For 11 crystals of three elements, maximum zone-centre phonon frequency without LO shift, longitudinal speed of sound, volume per atom and shear modulus were calculated with SevenNet-l3i5 in SevenNet and are tabulated below.

| crystal | structure | max. phonon at Γ, no LO shift (cm⁻¹) | longitudinal speed of sound (km/s) | volume per atom (Å³) | shear modulus (GPa) |
|---|---|---|---|---|---|
| La2In8Co | P4/mmm | 154.7 | 3.275 | 25.25 | 18.06 |
| AgPt2Ir | C2/m | 199.7 | 3.599 | 15.88 | 47.27 |
| AgIrW2 | Pmm2 | 227.2 | 4.547 | 15.87 | 62.60 |
| CdCuO2 | P4/mmm | 584.1 | 5.120 | 11.79 | 45.27 |
| SrCaH4 | Pmn2_1 | 1121.2 | 5.250 | 13.42 | 24.25 |
| ScTaO4 | Pc | 775.9 | 5.370 | 11.25 | 66.08 |
| Sc3CuO | Pm-3m | 391.1 | 5.736 | 16.17 | 42.04 |
| Ta2VN3 | R32 | 472.1 | 5.921 | 10.37 | 126.71 |
| Ta2Nb3C5 | C2/m | 640.2 | 7.156 | 11.36 | 162.55 |
| Sc2AlN3 | R3 | 661.2 | 8.237 | 12.67 | 60.89 |
| Sc5InN6 | Cmmm | 592.3 | 8.511 | 11.79 | 122.59 |

A larger volume per atom mostly goes with a lower shear modulus. Compared with CdCuO2, AgIrW2 has a larger volume per atom (15.87 Å³, 11.79 Å³) and still a higher shear modulus (62.60 GPa, 45.27 GPa). Compared with SrCaH4, AgPt2Ir too has a larger volume per atom (15.88 Å³ to 13.42 Å³) and yet a higher shear modulus (47.27 GPa to 24.25 GPa). The volume per atom of ScTaO4 (11.25 Å³) is close to that of Ta2Nb3C5 (11.36 Å³), while the shear moduli differ clearly (66.08 GPa and 162.55 GPa).